Calculations with MEAM in LAMMPS give the bulk modulus and lattice parameter a of the 11 crystals of space group P4mm listed below. The mean atomic mass in the table follows from the formula alone and needs no calculation.

| crystal | bulk modulus (GPa) | a (Å) | mean atomic mass (u) |
|---|---|---|---|
| MnFeNi2 | 166.1 | 2.52 | 57.0 |
| CrFeNi2 | 176.9 | 2.52 | 56.3 |
| MnFe2Co | 177.7 | 2.88 | 56.4 |
| Mn3Co3Ni4 | 177.9 | 2.53 | 57.6 |
| Fe4CoNi3 | 181.4 | 2.49 | 57.3 |
| Ti5Co11 | 182.6 | 3.70 | 55.5 |
| MnCo2Ni | 186.5 | 2.53 | 57.9 |
| NiPd | 187.8 | 2.66 | 82.6 |
| Fe3Co3Ni4 | 189.8 | 2.48 | 57.9 |
| MnFeCo3Ni3 | 189.9 | 3.54 | 58.0 |
| FeCoNi2 | 191.8 | 2.47 | 58.0 |

As a rule, though not without exceptions, a higher mean atomic mass goes with a higher bulk modulus in this table. MnFeNi2 and Ti5Co11 go against the tendency. With 57.0 u against 55.5 u, the mean atomic mass of MnFeNi2 is higher, while its bulk modulus, 166.1 GPa, is lower than that of Ti5Co11, 182.6 GPa. FeCoNi2 has the highest bulk modulus in the table, 191.8 GPa, and MnFeNi2 has the lowest, at 166.1 GPa.